# Calculated density and volume per atom of crystals of space group Fm-3m that contain silicon

The density and volume per atom of 15 crystals of space group Fm-3m that contain silicon are given below. These values come from calculations with PBE in the unnamed code. The calculations do not produce the mean atomic mass. That value is fixed by the composition of each crystal.

\begin{tabular}{lrrr}
\hline
crystal & density (g/cm³) & volume per atom (Å³) & mean atomic mass (u) \\
\hline
Si3B4 & 2.5 & 12.1 & 18.21 \\
CoSi3 & 4.6 & 12.8 & 35.80 \\
NiSi2 & 4.7 & 13.4 & 38.29 \\
MoSi7 & 4.4 & 13.9 & 36.57 \\
Mo3Si & 8.8 & 14.9 & 78.98 \\
W3Si & 15.8 & 15.2 & 144.90 \\
TaSi3 & 7.2 & 15.3 & 66.30 \\
ZrSi7 & 3.9 & 15.3 & 35.98 \\
Si3As & 4.2 & 15.9 & 39.79 \\
Si3Cl & 3.0 & 16.5 & 29.93 \\
HfSi3 & 6.5 & 16.8 & 65.69 \\
Zr3Si & 6.3 & 19.9 & 75.44 \\
Mg2Si & 2.0 & 21.5 & 25.56 \\
CsSi6P8 & 2.7 & 22.2 & 36.61 \\
TaSi6 & 3.7 & 22.3 & 49.92 \\
\hline
\end{tabular}

Compare any two crystals in the table. In most cases, the one with the higher mean atomic mass also has the higher density. TaSi6 and CoSi3 run against this tendency. Although TaSi6 has the higher mean atomic mass (49.92 u, compared with 35.80 u for CoSi3), its density of 3.7 g/cm³ is lower than the 4.6 g/cm³ of CoSi3. The density of a crystal is its mean atomic mass divided by its volume per atom. For TaSi6 the mean atomic mass is the larger one. Its volume per atom, however, is 22.3 Å³, compared with 12.8 Å³ for CoSi3. This larger volume makes TaSi6 the less dense of the two. For W3Si the density is 15.8 g/cm³, the highest value in the table. For Mg2Si it is 2.0 g/cm³, the lowest value.